The table lists 10 crystals of three elements. For each one it gives the density of states near the Fermi level and net spin moment per atom. All values were calculated with r2SCAN in VASP. The atom positions and cell shapes come from an earlier relaxation with PBEsol.

```json
[
  {"crystal": "CoNi3Pt4 (P4mm)", "DOS within 0.2 eV of the Fermi level (states/eV per atom)": 1.02, "net moment per atom (μB)": 0.7},
  {"crystal": "CoNiPt2 (I-4m2)", "DOS within 0.2 eV of the Fermi level (states/eV per atom)": 0.94, "net moment per atom (μB)": 0.9},
  {"crystal": "FeNi2Pt (Pmmm)", "DOS within 0.2 eV of the Fermi level (states/eV per atom)": 0.78, "net moment per atom (μB)": 1.2},
  {"crystal": "MnAlNi2 (Heusler)", "DOS within 0.2 eV of the Fermi level (states/eV per atom)": 0.64, "net moment per atom (μB)": 1.2},
  {"crystal": "Zr2VN (P6_3/mmc)", "DOS within 0.2 eV of the Fermi level (states/eV per atom)": 0.58, "net moment per atom (μB)": 0.5},
  {"crystal": "Mn2BiAs (P-6m2)", "DOS within 0.2 eV of the Fermi level (states/eV per atom)": 0.49, "net moment per atom (μB)": 1.7},
  {"crystal": "MnNi2Sb (Heusler)", "DOS within 0.2 eV of the Fermi level (states/eV per atom)": 0.48, "net moment per atom (μB)": 1.1},
  {"crystal": "TbZn2Ga (Heusler)", "DOS within 0.2 eV of the Fermi level (states/eV per atom)": 0.44, "net moment per atom (μB)": 1.5},
  {"crystal": "CrNiB8 (C2/m)", "DOS within 0.2 eV of the Fermi level (states/eV per atom)": 0.28, "net moment per atom (μB)": 0.1},
  {"crystal": "CoRuSi2 (P2_1)", "DOS within 0.2 eV of the Fermi level (states/eV per atom)": 0.10, "net moment per atom (μB)": 0.3}
]
```

Does the net spin moment per atom follow the density of states near the Fermi level here? Not in any clear way. The density of states near the Fermi level ranges from 0.10 states/eV per atom for CoRuSi2 up to 1.02 states/eV per atom for CoNi3Pt4.